The values below are calculated with LDA in VASP and cover the density and lattice parameter a of 7 crystals with the rock-salt structure that contain hydrogen. The mean atomic mass follows from the formula alone and is not a result of the calculations.

```
crystal  density (g/cm³)  a (Å)  mean atomic mass (u)
CsH                  3.9   6.11                 66.96
CoH                  8.5   3.61                 29.97
NiH                  8.2   3.64                 29.85
VH                   6.0   3.87                 25.98
TiH                  4.7   4.10                 24.44
NaH                  1.5   4.69                 12.00
LiH                  0.9   3.90                  3.97
```

Crystals with a larger lattice parameter a tend to have a lower density, although the trend is not strict. CsH departs from this trend: its lattice parameter a is larger than that of LiH (6.11 Å against 3.90 Å), yet its density is higher (3.9 g/cm³ against 0.9 g/cm³). The largest lattice parameter a belongs to CsH, with 6.11 Å. At the other end, the lattice parameter a of CoH is smallest, with 3.61 Å.